### A comparison of defect formation energy, outward shift of the neighbours and maximum shift of a host atom for point defects in crystals that contain iodine

The 10 point defects in crystals that contain iodine in the table below are compared by their defect formation energy, outward shift of the neighbours and maximum shift of a host atom, which were computed with VASP at the PBE level.

\begin{tabular}{lrrrrr}
\hline
crystal & crystal structure & defect & defect formation energy (eV) & mean outward shift of neighbours (Å) & max. shift of a host atom (Å) \\
\hline
CuI & zinc blende & I vacancy, cell of 31 atoms & 2.161 & 2.4 & 2.389 \\
LiIO3 & P6\_3 & Li-on-I antisite, cell of 30 atoms & 3.004 & 0.3 & 0.872 \\
Li2HgI4 & P-42m & Hg vacancy, cell of 27 atoms & 2.311 & -0.5 & 0.770 \\
La2Ir2I & P6\_3/mmc & La-on-Ir antisite, cell of 30 atoms & 2.588 & -0.2 & 0.632 \\
CsMnI3 & P6\_3/mmc & I vacancy, cell of 29 atoms & 2.326 & 0.4 & 0.409 \\
Na3ICl2 & P-3m1 & Na vacancy (next to 6 Cl), cell of 23 atoms & 3.316 & 0.1 & 0.287 \\
Tl3ICl2 & P-6m2 & I vacancy, cell of 23 atoms & 2.585 & -0.1 & 0.199 \\
KIO4 & I4\_1/a & K vacancy, cell of 23 atoms & 6.135 & 0.1 & 0.155 \\
Na3I2Cl & P-3m1 & Cl vacancy, cell of 23 atoms & 4.306 & 0.0 & 0.056 \\
KTlI2 & P4/mmm & K-on-Tl antisite, cell of 32 atoms & -1.616 & 0.0 & 0.033 \\
\hline
\end{tabular}

There is no clear link between the maximum shift of a host atom and the defect formation energy in the data collected here. Of all the crystals in the table, the K vacancy in KIO4 has the highest defect formation energy at 6.135 eV, while the K-on-Tl antisite in KTlI2 has the lowest defect formation energy at −1.616 eV. Here the defects are neutral, with energies calculated for the exchange of atoms with the pure elements.